We consider 8 point defects in crystals that contain titanium. Their defect formation energy, outward shift of the neighbours and maximum shift of a host atom were calculated at the MACE-MPA-0 level with MACE 0.3.16 and are listed in the table.

| crystal | crystal structure | defect | defect formation energy (eV) | mean outward shift of neighbours (Å) | max. shift of a host atom (Å) |
|---|---|---|---|---|---|
| ZrTiGe2O8 | Immm | Ti-on-Zr antisite, cell of 48 atoms | 0.54 | -0.1 | 0.117 |
| Ti2IrMoSi4 | Pm | Si vacancy (next to 2 Ir, 1 Mo, 2 Si and 4 Ti), cell of 31 atoms | 0.85 | -0.1 | 0.272 |
| TiWN | P3m1 | W vacancy, cell of 26 atoms | 1.67 | 0.0 | 0.095 |
| Ti8C5 | R-3m | C vacancy (site 2 of 3), cell of 25 atoms | -0.25 | 0.1 | 0.069 |
| HfTi2CN2 | Imm2 | N vacancy (site 2 of 2), cell of 29 atoms | 3.17 | 0.1 | 0.118 |
| TiAlNi2 | Heusler | Al-on-Ni antisite, cell of 32 atoms | 0.96 | 0.1 | 0.084 |
| TiO2 | C222_1 | O vacancy (site 1 of 3), cell of 35 atoms | 5.58 | 0.2 | 0.385 |
| BaTiO3 | Cmm2 | O vacancy (5-fold site), +2.4% biaxial strain in the (110) plane, cell of 39 atoms | 4.74 | 0.4 | 0.361 |

As a rule, though not without exceptions, the crystals with the larger maximum shifts of a host atom also show the higher defect formation energies. Compared with the Al-on-Ni antisite in TiAlNi2, the Ti-on-Zr antisite in ZrTiGe2O8 has a larger maximum shift of a host atom (0.117 Å versus 0.084 Å) but a defect formation energy that is lower (0.54 eV versus 0.96 eV), contrary to the general tendency. Taking only the 3 crystals that contain oxygen, the mean maximum shift of a host atom comes to 0.288 Å. Over all other entries it is 0.128 Å. The energies of the defects, which are neutral, are calculated for exchange of atoms with the pure elements.